# Band gap, electron affinity and ionisation energy across films that contain oxygen

We calculate the band gap, electron affinity and ionisation energy of 10 films that contain oxygen with rSCAN, using VASP 6.6.1, and collect the results in the table below. A relaxation with PBEsol provides the crystal structures used here.

| crystal | crystal structure | film | band gap (eV) | electron affinity (eV) | ionisation energy (eV) |
|---|---|---|---|---|---|
| SiO2(0001) | P3_221 | 5.5 Å | 4.1 | 4.562 | 8.6 |
| Si2SO3(0001) | – | 7 Å, S at the surface | 3.4 | 4.147 | 7.5 |
| V2Cd2O7(110) | C2/m | 16.3 Å | 2.9 | 4.645 | 7.5 |
| YNbO4(100) | P2_1 | 5.1 Å | 3.1 | 4.003 | 7.1 |
| Na2SO4(010) | Fddd | 7.3 Å | 5.0 | 1.753 | 6.7 |
| LiAlO2(11-20) | R-3m | 5.6 Å | 4.1 | 2.187 | 6.3 |
| MgZnO2(11-20) | P3m1 | 9.8 Å | 2.6 | 3.456 | 6.0 |
| Bi2O3(010) | P2_1/c | 16.2 Å | 2.4 | 2.840 | 5.3 |
| Ba3In2O6(101) | I4/mmm | 12.3 Å | 1.4 | 3.261 | 4.7 |
| CsRbCu2O4(010) | Amm2 | 5.1 Å | 1.3 | 1.966 | 3.2 |

A larger electron affinity largely goes together with a higher ionisation energy, though not for every pair of crystals. Compared with Na2SO4(010), Ba3In2O6(101) has a larger electron affinity (3.261 eV against 1.753 eV) but a lower ionisation energy (4.7 eV against 6.7 eV), contrary to the trend. V2Cd2O7(110) has the largest electron affinity in the table (4.645 eV), and Na2SO4(010) has the smallest electron affinity (1.753 eV).